**Computed density of states near the Fermi level, degree of spin polarisation near the Fermi level and maximum atomic spin moment of selected crystals that contain silicon**

This table lists the density of states near the Fermi level, degree of spin polarisation near the Fermi level and maximum atomic spin moment of 10 crystals that contain silicon, calculated with PBEsol in CP2K.

<table>
<tr><th>crystal</th><th>structure</th><th>DOS within 0.2 eV of the Fermi level (states/eV per atom)</th><th>degree of spin polarisation (%)</th><th>max. spin moment of an atom (μB)</th></tr>
<tr><td>Co3RuSi3Ge</td><td>R3</td><td>0.55</td><td>55.68</td><td>0.31</td></tr>
<tr><td>LaCoSi</td><td>P4/nmm</td><td>0.48</td><td>41.04</td><td>0.37</td></tr>
<tr><td>HfCoNiSi2</td><td>I-4m2</td><td>0.58</td><td>7.40</td><td>0.51</td></tr>
<tr><td>V3PtSi4</td><td>Pm</td><td>0.82</td><td>5.26</td><td>0.56</td></tr>
<tr><td>CoNi2Ru3Si3</td><td>I-4m2</td><td>1.05</td><td>18.13</td><td>0.95</td></tr>
<tr><td>MnSi</td><td>P2_13</td><td>0.61</td><td>46.18</td><td>1.04</td></tr>
<tr><td>Nb2MnSi6</td><td>C222</td><td>0.25</td><td>57.77</td><td>1.12</td></tr>
<tr><td>MnPtSiGe</td><td>P2_1</td><td>0.52</td><td>8.03</td><td>1.94</td></tr>
<tr><td>Mn2SiB</td><td>Pmn2_1</td><td>0.52</td><td>54.04</td><td>1.94</td></tr>
<tr><td>MnCo2Si</td><td>Heusler</td><td>0.30</td><td>99.89</td><td>3.19</td></tr>
</table>

A higher degree of spin polarisation near the Fermi level goes, for most of the crystals, with a lower density of states near the Fermi level. The tendency does not hold for Co3RuSi3Ge and LaCoSi. Although the degree of spin polarisation near the Fermi level of Co3RuSi3Ge is higher (55.68 % compared with 41.04 %), its density of states near the Fermi level, 0.55 states/eV per atom, is higher than that of LaCoSi, 0.48 states/eV per atom.